Listed: density, volume per atom and band gap of 10 crystals with the cubic perovskite structure that contain bromine, computed with PBE in the unnamed plane-wave code. The mean atomic mass is not a calculated result. It follows from the formula.

| crystal | density (g/cm³) | volume per atom (Å³) | mean atomic mass (u) | band gap (eV) |
|---|---|---|---|---|
| BaTlBr3 | 3.9 | 49.4 | 116.3 | 3.0 |
| BaNaBr3 | 2.7 | 49.1 | 80.0 | 2.9 |
| RbSrBr3 | 3.2 | 43.2 | 82.6 | 3.9 |
| KSrBr3 | 2.8 | 42.9 | 73.3 | 3.7 |
| NaSrBr3 | 2.7 | 42.4 | 70.1 | 3.0 |
| KMnBr3 | 3.6 | 30.9 | 66.7 | 0.9 |
| HfBiBr3 | 6.9 | 30.1 | 125.4 | 0.0 |
| NaMgBr3 | 3.2 | 30.0 | 57.4 | 2.8 |
| ZnTlBr3 | 5.8 | 29.3 | 101.9 | 0.2 |
| MoBrF3 | 4.0 | 19.3 | 46.6 | 0.0 |

- A steady rise in band gap is seen as one element moves down its group: NaSrBr3 3.0 eV, KSrBr3 3.7 eV, RbSrBr3 3.9 eV.
- Where the volume per atom is larger, the band gap is usually larger as well.
- The trend is not followed by BaTlBr3 and RbSrBr3. The volume per atom of BaTlBr3 is larger (49.4 Å³, against 43.2 Å³ for RbSrBr3), while the band gap of BaTlBr3, at 3.0 eV, is smaller than the 3.9 eV of RbSrBr3.